For 10 crystals that contain sodium, the mean nearest-neighbour distance, density and minimum direct gap come from calculations with AM05 in SIESTA 5.4.2. The table collects them. The mean atomic mass comes from the formula, not from the calculations.

| crystal | structure | mean atomic mass (u) | mean nearest-neighbour distance (Å) | density (g/cm³) | minimum direct gap (eV) |
|---|---|---|---|---|---|
| Na2SO4 | Cmcm | 20.3 | 1.75 | 2.6 | 5.262 |
| NaCaLaCl6 | P312 | 46.1 | 2.76 | 2.7 | 4.445 |
| Na2BrCl | Amm2 | 40.3 | 2.88 | 2.5 | 3.799 |
| RbNaHI | P4mm | 59.1 | 2.68 | 2.8 | 3.619 |
| NaHO | R3m | 13.3 | 1.39 | 2.2 | 3.422 |
| RbNaSeO4 | P-3m1 | 35.9 | 1.97 | 3.5 | 3.131 |
| Na2SeO4 | Cmcm | 27.0 | 1.88 | 3.1 | 3.058 |
| Na3In2Cl5 | C2/m | 47.6 | 2.87 | 3.0 | 3.037 |
| NaNbO3 | Amm2 | 32.8 | 2.02 | 4.4 | 2.845 |
| Na3SbS4 | I-43m | 39.9 | 2.60 | 2.8 | 1.692 |

- Na2BrCl has the largest mean nearest-neighbour distance in the table, 2.88 Å. NaHO has the smallest, 1.39 Å.
- As a tendency, the mean atomic mass is higher in crystals whose mean nearest-neighbour distance is larger.
- An exception to the trend: Na2BrCl has a larger mean nearest-neighbour distance than RbNaHI (2.88 Å against 2.68 Å), but a lower mean atomic mass (40.3 u against 59.1 u).